# Point defects in crystals that contain tantalum: outward shift of the neighbours, defect formation energy and maximum shift of a host atom

Given below are outward shift of the neighbours, defect formation energy and maximum shift of a host atom of 13 point defects in crystals that contain tantalum, as calculated with PBEsol using VASP.

```
crystal	crystal structure	defect	mean outward shift of neighbours (Å)	defect formation energy (eV)	max. shift of a host atom (Å)
ScTaC2	Pmmn	Ta vacancy, cell of 31 atoms	0.096	9.5	0.130
TaNbAl12Mo2	Pmmm	Al-on-Mo antisite, cell of 32 atoms	0.017	2.0	0.102
TaNbP2	Pc	Ta-on-P antisite (site 2 of 2), cell of 32 atoms	0.114	5.7	0.294
TaNbC2	P-6m2	Nb vacancy, cell of 31 atoms	0.034	4.9	0.097
ZrTaC2	R-3m	Zr-on-Ta antisite, cell of 28 atoms	0.048	-0.4	0.049
TaW2CN2	P3m1	N vacancy (next to 3 Ta and 3 W), cell of 23 atoms	-0.008	2.9	0.058
Sr2TaAlO6	Fm-3m	Sr-on-Al antisite, cell of 40 atoms	0.203	7.5	0.807
TiTa2NbC4	P2/m	Ti vacancy, cell of 31 atoms	0.049	5.9	0.105
TaVBe2B2	P-6m2	Ta-on-Be antisite, cell of 24 atoms	0.106	6.9	0.330
HfTa2Si6	C222	Ta-on-Hf antisite, cell of 36 atoms	-0.018	0.2	0.024
Ti3TaSi8	Cm	Si vacancy (site 1 of 6), cell of 23 atoms	-0.044	0.6	0.291
TaVN	P4/nmm	Ta vacancy, cell of 23 atoms	0.053	3.0	0.150
Li2TaNbS6	R3	Li vacancy (site 1 of 2), cell of 29 atoms	-0.018	3.1	0.097
```

At 0.203 Å, the outward shift of the neighbours of the Sr-on-Al antisite in Sr2TaAlO6 is the largest in the table. The smallest is that of the Si vacancy in Ti3TaSi8, at -0.044 Å. A higher defect formation energy mostly goes with a larger outward shift of the neighbours here. Compare the Li vacancy in Li2TaNbS6 (defect formation energy 3.1 eV, outward shift of the neighbours -0.018 Å) with the Zr-on-Ta antisite in ZrTaC2 (defect formation energy -0.4 eV, outward shift of the neighbours 0.048 Å). The Li vacancy in Li2TaNbS6 has the higher defect formation energy, yet the smaller outward shift of the neighbours.